Calculated band gap and ionisation energy of films with (100) faces

In the table, 6 films with (100) faces are given with their band gap and ionisation energy, which were obtained from r2SCAN calculations in GPAW.

| crystal | crystal structure | film | band gap (eV) | ionisation energy (eV) |
|---|---|---|---|---|
| Pb2SeS(100) | Pmn2_1 | 6.4 Å | 0.9 | 4.7 |
| Si3Sn(100) | C2/m | 6.6 Å, H-capped | 1.4 | 4.9 |
| AlGa2Sb3(100) | I-4m2 | 8.8 Å | 0.9 | 4.9 |
| Ge(100) | P4_32_12 | 5.9 Å, H-capped | 1.7 | 5.4 |
| ScIn2N3(100) | Cmc2_1 | 10.7 Å | 1.5 | 5.6 |
| HfO2(100) | P4_2/nmc | 3.6 Å | 4.4 | 6.4 |

In general, the band gap is larger where the ionisation energy is higher. An exception is found for ScIn2N3(100) and Ge(100): the ionisation energy of ScIn2N3(100) is higher (5.6 eV against 5.4 eV), yet its band gap is smaller (1.5 eV against 1.7 eV).